Table of minimum direct gap and electron affinity for films with (10-11) faces

GPAW was used with PBE0@PBE to calculate minimum direct gap and electron affinity. The calculations cover 7 films with (10-11) faces. The table below gives the results. The calculations start from structures that had already been relaxed with PBE.

```
crystal         crystal structure             film  minimum direct gap (eV)  electron affinity (eV)
In2O3(10-11)                 R-3c            9.2 Å                    2.938                    5.45
ZnSnO3(10-11)                 R-3            8.9 Å                    3.484                    5.16
NaSbO3(10-11)                 R-3            9.0 Å                    4.284                    3.76
Li2SnN2(10-11)              P-3m1            5.1 Å                    2.745                    2.27
MgSiO3(10-11)                 R-3            7.9 Å                    5.572                    1.73
Li2HfN2(10-11)              P-3m1            7.5 Å                    2.882                    1.70
C(10-11)                 P6_3/mmc  8.7 Å, H-capped                    3.801                    0.42
```

No clear tendency links the minimum direct gap to the electron affinity in these data.